**Substitution energy, distance to the site's neighbours and change in volume per atom in selenium-doped crystals**

The table lists the substitution energy, distance to the site's neighbours and change in volume per atom of 16 selenium-doped crystals, calculated with PET-OMat-S+D3(BJ) in UPET.

```
crystal,crystal structure,defect,substitution energy (eV),mean distance to neighbours (Å),change in volume (%)
CaLiSb,P4/nmm,"Se-doped, +1% biaxial strain in the (001) plane, cell of 24 atoms",-0.7,3.0305,-0.53
AlGa2As3,Imm2,"Se-doped, −1% biaxial strain in the (001) plane, cell of 30 atoms",-0.2,2.5460,0.32
AlGa2P3,P6_3mc,"Se-doped, cell of 36 atoms",0.1,2.5187,0.73
Ga3As2P,P3m1,"Se-doped, cell of 24 atoms",0.1,2.5663,2.02
HgS,P3_221,"Se-doped, cell of 24 atoms",0.1,2.5208,0.90
Al3SbAsP,P3m1,"Se-doped, cell of 24 atoms",0.2,2.5850,1.52
Cd2HgS3,P3m1,"Se-doped, cell of 36 atoms",0.3,2.6369,0.73
CuI,wurtzite,"Se-doped, cell of 36 atoms",0.3,2.3180,-1.53
Ga2S3,P6_1,"Se-doped, cell of 30 atoms",0.4,2.4412,0.80
ZrS2,CdI2 type,"Se-doped, cell of 27 atoms",0.5,2.6833,0.76
KIF4,I4/mcm,"Se-doped, cell of 24 atoms",0.5,1.9448,-2.16
MgBr2,CdI2 type,"Se-doped, −0.5% biaxial strain in the (0001) plane, cell of 27 atoms",2.6,2.6180,-0.56
Na4AgCl5,Immm,"Se-doped, cell of 30 atoms",2.7,2.8090,1.24
SiGe3N4O2,P1,"Se-doped, cell of 30 atoms",2.8,2.3514,3.73
HfCl4,P2/c,"Se-doped, cell of 30 atoms",3.0,2.7011,0.65
BeSiN2,Pna2_1,"Se-doped, cell of 64 atoms",4.8,2.1166,2.29
```

In this table the substitution energy and the distance to the site's neighbours show no clear relation. The distance to the site's neighbours is largest for Se-doped CaLiSb, at 3.0305 Å, and smallest for Se-doped KIF4, at 1.9448 Å. The pure elements serve as the reference for exchanged atoms in the defect energies, all defects being neutral.